### Calculated Young's modulus and elastic constant C11 for a set of crystals that contain oxygen

Below are rigid-ion Morse values of Young's modulus and elastic constant C11 for 10 crystals that contain oxygen, obtained with LAMMPS 22 Jul 2025. Mean atomic masses derive from the chemical formulas, not from the calculations.

```
crystal           structure  mean atomic mass (u)  Young's modulus (GPa)  C11 (GPa)
BaO               NiAs type                    77                  69.27      78.00
TiSiO4                F-43m                    23                  93.37     132.70
BaSrZr2O6             I-42m                    50                 243.23     252.71
Ba2ZrO4              I4/mmm                    61                 141.22     263.51
SrGeO3     cubic perovskite                    42                 280.05     287.54
ZnSnO3                  R-3                    46                 155.13     289.82
MgTiO3                  R-3                    24                 204.08     324.21
Sc2O3                   R-3                    28                 225.86     343.43
SrZrO3     cubic perovskite                    45                 255.50     401.22
Zr2TiSiO8               I-4                    32                 274.45     451.68
```

Crystals with a higher elastic constant C11 mostly have a higher Young's modulus as well. An exception is ZnSnO3: its elastic constant C11 is higher than that of BaSrZr2O6 (289.82 GPa against 252.71 GPa), yet its Young's modulus is lower (155.13 GPa against 243.23 GPa). Crystals that contain strontium (3 in total) average 259.59 GPa in Young's modulus, the others 166.20 GPa.